For 7 point defects in crystals that contain zirconium, the outward shift of the neighbours and defect formation energy were calculated with GPAW at the PBE+D3(BJ) level and are given in the table.

```
crystal,crystal structure,defect,mean outward shift of neighbours (Å),defect formation energy (eV)
ZrHfTiSe6,P3m1,"Se vacancy (site 6 of 6), cell of 35 atoms",0.252,2.8
ZrBr3,P6_3/mcm,"Br vacancy, cell of 23 atoms",0.103,1.8
ZrHfTi2S8,P3m1,"Zr-on-Ti antisite (site 2 of 2), cell of 36 atoms",0.094,-0.9
ZrSnSe4,P-3m1,"Se vacancy (next to 3 Zr), cell of 23 atoms",0.079,3.5
ZrHf3Se3S5,Pm,"S vacancy (site 4 of 5), cell of 23 atoms",0.069,4.3
ZrHf2Se6,P-3m1,"Se vacancy (site 3 of 3), cell of 35 atoms",0.054,3.8
ZrHfSn2S8,P3m1,"Sn vacancy (site 2 of 2), cell of 35 atoms",-0.257,3.5
```

The defect formation energy is highest for the S vacancy in ZrHf3Se3S5 (4.3 eV) and lowest for the Zr-on-Ti antisite in ZrHfTi2S8 (-0.9 eV). There is a tendency for the defect formation energy to be lower in crystals whose outward shift of the neighbours is larger. This does not hold for the Se vacancy in ZrHfTiSe6 and the Zr-on-Ti antisite in ZrHfTi2S8: the Se vacancy in ZrHfTiSe6 has the larger outward shift of the neighbours of the two, 0.252 Å compared with 0.094 Å, while its defect formation energy of 2.8 eV is higher than the -0.9 eV of the Zr-on-Ti antisite in ZrHfTi2S8. The mean defect formation energy is 3.6 eV for the 4 crystals that contain selenium and 1.5 eV for all other crystals in the table.

The defect energies refer to neutral defects, with atoms exchanged with the pure elements.